**Defect formation energy, maximum shift of a host atom and outward shift of the neighbours computed for a set of point defects in crystals that contain oxygen**

The table lists the defect formation energy, maximum shift of a host atom and outward shift of the neighbours of 10 point defects in crystals that contain oxygen, calculated with PBEsol in SIESTA.

| crystal | crystal structure | defect | defect formation energy (eV) | max. shift of a host atom (Å) | mean outward shift of neighbours (Å) |
|---|---|---|---|---|---|
| MgZn3O4 | Pm-3m | Zn-on-Mg antisite, cell of 32 atoms | 2.8 | 0.013 | 0.013 |
| TaNbO5 | Pmm2 | Nb-on-Ta antisite, cell of 28 atoms | 0.7 | 0.027 | 0.004 |
| MgZnO2 | R-3m | Zn vacancy, −3% biaxial strain in the (0001) plane, cell of 27 atoms | 5.6 | 0.115 | 0.111 |
| BaZrO3 | cubic perovskite | Zr vacancy, cell of 39 atoms | 16.2 | 0.131 | 0.087 |
| MgZn4O5 | R3m | Zn vacancy (site 2 of 4), cell of 29 atoms | 6.0 | 0.182 | 0.165 |
| MgZn2O3 | P3m1 | Zn vacancy (site 2 of 4), cell of 35 atoms | 6.2 | 0.208 | 0.155 |
| BiSbAs2O10 | P-1 | Sb-on-As antisite, cell of 28 atoms | 0.5 | 0.220 | 0.178 |
| ZrHfSi2O8 | I-4m2 | O vacancy (site 1 of 2), cell of 35 atoms | 5.8 | 0.246 | −0.238 |
| Zn3CdO4 | P3m1 | O vacancy (site 1 of 4), cell of 31 atoms | 4.3 | 0.321 | −0.153 |
| ZnCdO2 | R3m | O vacancy (next to 1 Cd and 3 Zn), cell of 27 atoms | 3.4 | 0.456 | −0.016 |

The defect formation energy showed no clear dependence on outward shift of the neighbours across the table. Of all entries, the defect formation energy of the Zr vacancy in BaZrO3 was highest (16.2 eV), and that of the Sb-on-As antisite in BiSbAs2O10 was lowest (0.5 eV). Defect energies were given for neutral defects, with atoms exchanged with the pure elements.